### Crystals of space group R-3m: calculated birefringence and Young's modulus

The table lists the birefringence and Young's modulus of 11 crystals of space group R-3m, which we calculate with PBE in VASP.

| crystal | birefringence, extraordinary less ordinary index | Young's modulus (GPa) |
|---|---|---|
| B6Sb | 0.0755 | 316.70 |
| GaAlN2 | 0.0157 | 396.23 |
| BaSrF4 | 0.0033 | 68.21 |
| Li4BrCl3 | -0.0086 | 46.91 |
| NaInF4 | -0.0230 | 62.25 |
| Ca3ZnO4 | -0.0386 | 104.49 |
| AlAgO2 | -0.0877 | 161.65 |
| KYS2 | -0.2842 | 68.87 |
| KLuS2 | -0.2936 | 74.18 |
| AlCuO2 | -0.3076 | 204.63 |
| AlAuO2 | -0.6148 | 190.21 |

The birefringence ranges from -0.6148 for AlAuO2 to 0.0755 for B6Sb. Sorting by Young's modulus leaves the birefringence without a clear pattern. Down one group, the birefringence follows no single direction: AlCuO2 -0.3076, AlAgO2 -0.0877, AlAuO2 -0.6148.